### Calculated mean nearest-neighbour distance and density for crystals that contain mercury

I used VASP with r2SCAN+D3(BJ) to calculate the mean nearest-neighbour distance and density of the 9 crystals that contain mercury in this table.

```
crystal,mean nearest-neighbour distance (Å),density (g/cm³)
Hg2TeO3 (Pma2),1.988,8.1
Hg4SeS3 (Pm),2.393,8.0
HgPbS2 (P3m1),2.585,6.7
HgF (rock salt),2.591,10.5
HgCdSe2 (P3m1),2.653,6.8
HgS (P3_121),2.659,9.2
HgPbSe2 (P3m1),2.706,7.3
Hg4Te3Se (I-42m),2.741,7.8
HgI (wurtzite),2.947,7.1
```

Of all entries, HgF comes out with the highest density (10.5 g/cm³). The lowest density is that of HgPbS2, at 6.7 g/cm³. Set side by side, the mean nearest-neighbour distances and densities of these crystals show no clear pattern. The mean nearest-neighbour distance is almost equal for HgPbS2 and HgF, 2.585 Å against 2.591 Å, yet the density differs clearly, 6.7 g/cm³ against 10.5 g/cm³.